Crystals that contain tin: elastic constant C11, volume per atom and formation energy

This table lists the elastic constant C11, volume per atom and formation energy of 8 crystals that contain tin, which I calculated with SevenNet-l3i5 in SevenNet 0.13.0.

| crystal | structure | C11 (GPa) | volume per atom (Å³) | formation energy (eV/atom) |
|---|---|---|---|---|
| CuSnO3 | R32 | 206.68 | 11.7 | -1.0679 |
| Ni2AuSn | Heusler | 138.48 | 14.9 | -0.1127 |
| HfSi2SnO8 | I-4m2 | 367.23 | 11.0 | -2.6217 |
| Ge4Sn5Pb | R3m | 55.87 | 31.5 | 0.0689 |
| Ni3Cu3Sn2 | R-3m | 213.23 | 13.7 | -0.0844 |
| SnSe | rock salt | 109.75 | 27.8 | -0.4325 |
| SiSn | wurtzite | 84.90 | 28.2 | 0.1721 |
| Fe2RuSn | F-43m | 197.30 | 14.6 | 0.0437 |

The elastic constant C11 is highest for HfSi2SnO8, at 367.23 GPa, and lowest for Ge4Sn5Pb, at 55.87 GPa. Most crystals with a larger volume per atom come out with a lower elastic constant C11. Ni3Cu3Sn2 has a larger volume per atom than CuSnO3 (13.7 Å³ against 11.7 Å³), yet its elastic constant C11 is higher (213.23 GPa against 206.68 GPa).